## Computed effective hole mass, mean nearest-neighbour distance and formation energy of selected crystals that contain bismuth

VASP calculations at the PBE level gave the effective hole mass, mean nearest-neighbour distance and formation energy of 13 crystals that contain bismuth shown in the table. The mean atomic mass depends only on the formula and is therefore not a calculated result.

| crystal | hole mass (mₑ) | mean atomic mass (u) | mean nearest-neighbour distance (Å) | formation energy (eV/atom) |
|---|---|---|---|---|
| Cs4NbBiCl12 (R-3m) | 3.36 | 69.9 | 2.77 | -1.623 |
| In3BiO6 (R3) | 2.58 | 64.9 | 2.19 | -1.446 |
| NbBiO5 (Cc) | 2.26 | 54.6 | 1.97 | -1.685 |
| K3BiS4 (Cmc2_1) | 1.46 | 56.8 | 2.76 | -0.758 |
| NbBiO4 (Pmn2_1) | 1.37 | 61.0 | 1.95 | -2.053 |
| Pb2Bi2O5 (P2_1/c) | 1.19 | 101.4 | 2.20 | -1.094 |
| K8Ag2Au2Bi3Sb (Cm) | 1.17 | 104.4 | 3.20 | -0.411 |
| AlGaBi2O6 (R-3) | 1.13 | 61.1 | 2.04 | -1.756 |
| CsNb2BiO7 (P4/mmm) | 1.13 | 58.2 | 2.13 | -2.263 |
| TiBi2S6 (Fdd2) | 0.73 | 73.1 | 2.24 | -0.400 |
| PbBiSbO6 (P312) | 0.70 | 70.4 | 2.11 | -1.176 |
| TaPb2BiO6 (Amm2) | 0.67 | 90.0 | 2.08 | -1.709 |
| TaPb2BiO6 (I4/m) | 0.46 | 90.0 | 2.17 | -1.722 |

For most crystals in the table, a higher formation energy corresponds to a larger mean nearest-neighbour distance. This does not hold for NbBiO5 and CsNb2BiO7: NbBiO5 has the higher formation energy of the two, -1.685 eV/atom compared with -2.263 eV/atom, while its mean nearest-neighbour distance of 1.97 Å is smaller than the 2.13 Å of CsNb2BiO7. Pb2Bi2O5 and Cs4NbBiCl12 also deviate from the trend: Pb2Bi2O5 has the higher formation energy (-1.094 eV/atom against -1.623 eV/atom), but its mean nearest-neighbour distance is smaller (2.20 Å against 2.77 Å).